## Data memo: densities of states near the Fermi level of crystals that contain silicon

Scope: 11 crystals that contain silicon. Quantities: densities of states near the Fermi level. Method: PBE+SOC, run in FLEUR. Structures: relaxed in advance with PBEsol, not with the method used for these values. Unlike the other columns, the mean atomic mass is fixed by the formula alone.

```
crystal             mean atomic mass (u)  DOS within 0.2 eV of the Fermi level (states/eV per atom)
Y2InPdSi4 (P4/mmm)                 63.92                                                      0.458
ZrHfSiC (P4/mmm)                   77.45                                                      0.182
CaAl2Si2 (P-3m1)                   30.04                                                      0.135
LaCu2Si2 (I4/mmm)                  64.43                                                      0.280
MgSi2 (CdI2 type)                  26.82                                                      0.194
TiPtSi2 (Pmmm)                     74.78                                                      0.545
NbPtSi2 (Pmmm)                     86.04                                                      0.579
WMoSi2Ge2 (P4/mmm)                 80.20                                                      0.141
YNi2Si2 (I4/mmm)                   52.49                                                      0.616
Ti2TaPdSi4 (Pmmm)                  61.93                                                      0.693
SrAuSi3 (I4mm)                     73.77                                                      0.244
```

In this table, the mean atomic mass and the density of states near the Fermi level show no clear relation. The mean atomic mass of TiPtSi2, 74.78 u, is close to that of SrAuSi3, 73.77 u. Their densities of states near the Fermi level differ clearly: 0.545 states/eV per atom against 0.244 states/eV per atom.